# Crystals of space group Amm2: Poisson's ratio, shear modulus, density and longitudinal speed of sound

For 8 crystals of space group Amm2, the table gives the Poisson's ratio, shear modulus, density and longitudinal speed of sound as calculated with PET-OMAD-S in UPET 0.3.1.

```
crystal     Poisson's ratio  shear modulus (GPa)  density (g/cm³)  longitudinal speed of sound (km/s)
HfV3Si8                0.26                 86.6            5.691                                 6.8
Ti10SiGe5              0.27                 71.3            5.804                                 6.2
Al2Ga2Sb3P             0.28                 28.6            4.622                                 4.5
AlIn3Sb2P2             0.31                 24.0            4.965                                 4.2
CaHfPt2                0.35                 37.9           12.954                                 3.5
VW2CN2                 0.27                190.4           13.159                                 6.8
WMoSi3Ge               0.19                156.2            8.823                                 6.8
WMoO6                  0.31                 58.1            5.570                                 6.2
```

Of all crystals in the table, VW2CN2 has the highest density (13.159 g/cm³) and Al2Ga2Sb3P the lowest (4.622 g/cm³). As a rule, where the density is higher, the shear modulus is higher too. The tendency does not hold for CaHfPt2 and HfV3Si8. With 12.954 g/cm³ against 5.691 g/cm³, CaHfPt2 has the higher density, yet its shear modulus (37.9 GPa) is lower than that of HfV3Si8 (86.6 GPa). With 12.954 g/cm³ and 13.159 g/cm³, CaHfPt2 and VW2CN2 hardly differ in density. Their shear moduli, 37.9 GPa and 190.4 GPa, differ clearly.